Calculations with RPBE in GPAW 26.7.0 gave the band gaps of 15 crystals that contain selenium, which the table reports. All calculations start from structures relaxed earlier with PBE. Unlike the other columns, the mean atomic mass comes directly from the formula.

| crystal | structure | band gap (eV) | mean atomic mass (u) |
|---|---|---|---|
| Au2Se3 | Fdd2 | 0.00 | 126 |
| GeSb2Te2Se2 | Imm2 | 0.00 | 104 |
| MnCu2SnSe4 | I-42m | 0.00 | 77 |
| PdTeSe | C2/m | 0.00 | 104 |
| Fe2TeSe | P-6m2 | 0.00 | 80 |
| Cr2CdSe4 | spinel | 0.49 | 76 |
| ZnCd3Te2Se2 | Cmm2 | 0.60 | 102 |
| WSe3 | P4/ncc | 0.66 | 105 |
| ZnCd3Se4 | P-43m | 0.77 | 90 |
| Cd4Se3S | Cm | 0.78 | 90 |
| Cd6TeSeS4 | C222 | 0.81 | 84 |
| Cd3SeS2 | I-4m2 | 0.96 | 80 |
| MnCdSe2 | I-42d | 1.35 | 81 |
| HfSe2 | I-42d | 2.00 | 112 |
| Li3PSeS3 | Amm2 | 2.49 | 28 |

No consistent trend connects the mean atomic mass with the band gap here.